The following 10 crystals that contain molybdenum are shown with transverse speeds of sound. The calculations used PBEsol and were run in Quantum ESPRESSO. The mean atomic mass is not a calculated result. It follows from the formula.

| crystal | mean atomic mass (u) | transverse speed of sound (km/s) |
|---|---|---|
| Ta2MoB6 (R-3m) | 58.1 | 4.235 |
| HfMoN2 (P-6m2) | 75.6 | 4.095 |
| Hf3MoC4 (Pm-3m) | 84.9 | 4.028 |
| NbMoN (P3m1) | 67.6 | 3.330 |
| NiMo (P4/mmm) | 77.3 | 3.163 |
| WMo (Cmmm) | 139.9 | 3.070 |
| TaMo2 (CdI2 type) | 124.3 | 2.866 |
| MoN (wurtzite) | 55.0 | 2.730 |
| ZrMo2 (cubic Laves) | 94.4 | 2.608 |
| Rb2MoO4 (spinel) | 47.3 | 2.146 |

In this table, the transverse speed of sound does not clearly track the mean atomic mass. The transverse speed of sound is highest for Ta2MoB6 (4.235 km/s) and lowest for Rb2MoO4 (2.146 km/s).